The values of density, density of states near the Fermi level and volume per atom shown here for 14 crystals of space group P-6m2 come from PBE+D3(BJ) calculations carried out in GPAW. The mean atomic mass was worked out from the formula of each crystal, not from the calculations.

| crystal | density (g/cm³) | mean atomic mass (u) | DOS within 0.2 eV of the Fermi level (states/eV per atom) | volume per atom (Å³) |
|---|---|---|---|---|
| WAsBr | 9.778 | 112.89 | 0.7 | 19.171 |
| HfWSe4 | 8.574 | 113.04 | 0.2 | 21.891 |
| NbBi2SbBr2 | 8.476 | 132.07 | 0.5 | 25.875 |
| NbBiTe4 | 8.075 | 135.38 | 0.9 | 27.838 |
| ZrReSe4 | 7.516 | 98.89 | 0.6 | 21.846 |
| WMoS2O2 | 7.276 | 62.65 | 0.1 | 14.298 |
| NbWSe2S2 | 7.207 | 83.13 | 0.5 | 19.154 |
| PtMoS4 | 6.491 | 69.88 | 0.5 | 17.875 |
| TaSbP2I2 | 6.446 | 103.08 | 0.5 | 26.555 |
| NbPBr | 5.834 | 67.93 | 0.5 | 19.334 |
| ScPTe2Se2 | 5.742 | 81.51 | 0.6 | 23.573 |
| ZrTaS4 | 5.518 | 66.74 | 0.4 | 20.082 |
| NbAsS4 | 4.300 | 49.34 | 0.7 | 19.055 |
| VSbP2Cl2 | 3.886 | 50.93 | 0.5 | 21.760 |

There is a general tendency here: where the volume per atom is larger, the mean atomic mass is usually higher as well. One exception is ScPTe2Se2 against WAsBr: ScPTe2Se2 has the larger volume per atom (23.573 Å³ against 19.171 Å³), yet its mean atomic mass is lower, at 81.51 u compared with 112.89 u. The volume per atom of WAsBr and of NbPBr is nearly identical, at 19.171 Å³ and 19.334 Å³, yet the mean atomic mass is 112.89 u for WAsBr and 67.93 u for NbPBr.